Crystals that contain lead: computed density and effective hole mass

In the following table, 10 crystals that contain lead are compared by their density and effective hole mass, each value calculated with HSE06 in the unnamed plane-wave code.

\begin{tabular}{lrr}
\hline
crystal & density (g/cm³) & hole mass (mₑ) \\
\hline
CaPbO3 (R-3) & 6.8 & 2.794 \\
Hg3PbS4 (P-43m) & 6.9 & 1.311 \\
Sr3PbO4 (Pm-3m) & 6.4 & 0.178 \\
MgBePb2As4 (I-4) & 6.0 & 0.091 \\
PbSe (rock salt) & 8.1 & 0.130 \\
PbTe (rock salt) & 8.0 & 0.119 \\
Li2HgPbTe4 (I-42m) & 5.8 & 0.224 \\
Pb2TeSe (P4/mmm) & 8.0 & 0.107 \\
Hg3PbTe4 (P-43m) & 7.1 & 0.905 \\
SiSnPb2P4 (I-4) & 5.7 & 0.435 \\
\hline
\end{tabular}

CaPbO3 has the largest effective hole mass in the table, 2.794 mₑ, and MgBePb2As4 the smallest effective hole mass, 0.091 mₑ. Here, density and effective hole mass vary without any clear connection between them.